**Point defects in crystals that contain oxygen: maximum gap near the Fermi level and defect formation energy**

We calculated the maximum gap near the Fermi level and defect formation energy of 8 point defects in crystals that contain oxygen with PBEsol, using VASP 6.6.1, and collect the values below.

```
crystal    crystal structure                                     defect  max. gap near the Fermi level (eV)  defect formation energy (eV)
ZrO2                  Pca2_1  O vacancy (3-fold site), cell of 23 atoms                               2.666                          6.25
Sc2TiSiO7                 Cm  O vacancy (site 4 of 5), cell of 32 atoms                               2.852                          6.15
MgZnO2                  R-3m                O vacancy, cell of 27 atoms                               2.459                          5.18
Rb2WO4                  C2/m  O vacancy (site 1 of 3), cell of 27 atoms                               2.445                          4.94
MgCr2O4               spinel               Mg vacancy, cell of 27 atoms                               0.383                          4.50
CaSO4                 P6_222           S interstitial, cell of 37 atoms                               1.986                          2.60
Ba2ZrTiO6               Pmm2        Zr-on-Ti antisite, cell of 40 atoms                               2.453                         −0.78
MgIr2O4               spinel        Mg-on-Ir antisite, cell of 28 atoms                               0.800                         −6.47
```

The table shows a tendency for the maximum gap near the Fermi level to rise along with the defect formation energy. Compare the Mg vacancy in MgCr2O4 and the Zr-on-Ti antisite in Ba2ZrTiO6: the defect formation energy is 4.50 eV for the Mg vacancy in MgCr2O4 and −0.78 eV for the Zr-on-Ti antisite in Ba2ZrTiO6, while the maximum gap near the Fermi level is 0.383 eV and 2.453 eV. Against the tendency, the maximum gap near the Fermi level of the Mg vacancy in MgCr2O4 is smaller. The 3 crystals that contain magnesium have a mean maximum gap near the Fermi level of 1.214 eV, the others one of 2.480 eV. The maximum gap near the Fermi level is largest for the O vacancy in Sc2TiSiO7 at 2.852 eV and smallest for the Mg vacancy in MgCr2O4 at 0.383 eV. Defect energies are given for neutral defects, with atoms exchanged with the pure elements.